### A table of films that contain oxygen with their electron affinity and surface energy

Below are 6 films that contain oxygen. Their electron affinity and surface energy come from vdW-DF-C09 calculations carried out in SIESTA.

```
crystal       crystal structure    film  electron affinity (eV)  surface energy (J/m²)
Lu2O3(10-11)              P-3m1   8.1 Å                   1.981                   1.34
LaTaO4(010)                P2/c  11.3 Å                   2.917                   0.94
MgZnO2(110)              P4/mmm   6.4 Å                   3.184                   1.24
LaYO3(010)               P2_1/m   7.5 Å                   0.942                   1.48
NaClO3(001)              P2_1/m   6.2 Å                   1.657                   0.34
LaCuSeO(100)             P4/nmm   4.0 Å                   3.022                   1.03
```

The electron affinity ranges from 0.942 eV for LaYO3(010) to 3.184 eV for MgZnO2(110). The electron affinity does not follow the surface energy in any clear way here.